Below are 8 crystals of space group C2. For each one, unnamed-code calculations at the HSE06 level give the lattice parameter b and minimum optical phonon frequency shown.

| crystal | b (Å) | min. optical phonon at Γ (cm⁻¹) |
|---|---|---|
| Al2Au2SeS3 | 5.73 | -29.9 |
| Cu4AgSn | 4.84 | 42.8 |
| Cd2Sn2AsP3 | 5.97 | 57.6 |
| Ga2Cu2Se3S | 5.59 | 66.0 |
| Al2Ag2SeS3 | 5.77 | 36.9 |
| Al2Cu2SeS3 | 5.41 | 73.2 |
| NiCu4Sn | 4.58 | 85.6 |
| Cu4PdSn | 4.70 | 81.9 |

The minimum optical phonon frequency is highest for NiCu4Sn, at 85.6 cm⁻¹, and lowest for Al2Au2SeS3, at -29.9 cm⁻¹. Sort the table by minimum optical phonon frequency, and the lattice parameter b mostly decreases along it. Cd2Sn2AsP3 and Al2Au2SeS3 go against the tendency. The minimum optical phonon frequency of Cd2Sn2AsP3 is higher (57.6 cm⁻¹, compared with -29.9 cm⁻¹), and still its lattice parameter b is larger: 5.97 Å compared with 5.73 Å. Take the series Al2Cu2SeS3 73.2 cm⁻¹, Al2Ag2SeS3 36.9 cm⁻¹, Al2Au2SeS3 -29.9 cm⁻¹: one element moves down its group, and the minimum optical phonon frequency goes down at every step. The mean minimum optical phonon frequency is 69.9 cm⁻¹ for the 5 crystals that contain copper and 21.5 cm⁻¹ for the rest.

In this table, a negative frequency stands for an imaginary one. An imaginary frequency tells you that the structure is not stable in this form.